Effective hole masses of crystals of space group Amm2

VASP 6.6.1 calculations with r2SCAN+rVV10 provided the effective hole masses of the 10 crystals of space group Amm2 in the table. The structures used here had been relaxed previously with a separate method, r2SCAN. The mean atomic mass is determined by the formula and requires no calculation.

| crystal | mean atomic mass (u) | hole mass (mₑ) |
|---|---|---|
| ZrSiGe2O6 | 36.06 | 0.862 |
| K2NbSbO6 | 38.89 | 1.260 |
| Sc2TaNbN4O2 | 45.18 | 0.596 |
| ZrSiSn2O6 | 45.27 | 0.471 |
| KHf2AlO6 | 51.91 | 1.884 |
| KHf2FeO6 | 54.79 | 1.772 |
| Al10GaInAs12 | 56.39 | 0.264 |
| ZrSiPb2O6 | 62.97 | 0.495 |
| KLaHf2O6 | 63.10 | 1.359 |
| KHf2BiO6 | 70.11 | 1.743 |

The values show no systematic dependence of the effective hole mass on the mean atomic mass. The effective hole mass ranges from 0.264 mₑ for Al10GaInAs12 to 1.884 mₑ for KHf2AlO6. The 5 crystals that contain potassium have a mean effective hole mass of 1.604 mₑ, the others a mean of 0.538 mₑ.